**Calculated volume per atom and maximum atomic spin moment of crystals that contain vanadium**

This table gives the volume per atom and maximum atomic spin moment of 8 crystals that contain vanadium. The figures were calculated, using PBE within VASP.

```
crystal     structure  volume per atom (Å³)  max. spin moment of an atom (μB)
V5Ag3P6         I-43m                 18.58                               1.7
V9AlAu2          Pmmm                 14.24                               0.2
NbV4Pd4P4        I4/m                 14.21                               0.0
V5Pd9P7          Amm2                 14.20                               1.4
V3Mn3Si2Ge       Ima2                 12.70                               1.8
V3Al2C         P4_132                 12.38                               0.0
VCrO3             R-3                  9.92                               2.5
VFe4SiC2       I4/mcm                  9.62                               0.8
```

Knowing the maximum atomic spin moment of a crystal here tells us little about its volume per atom.

Some of these crystals exist only on paper, and calculations of this kind do not show whether all of them can be made.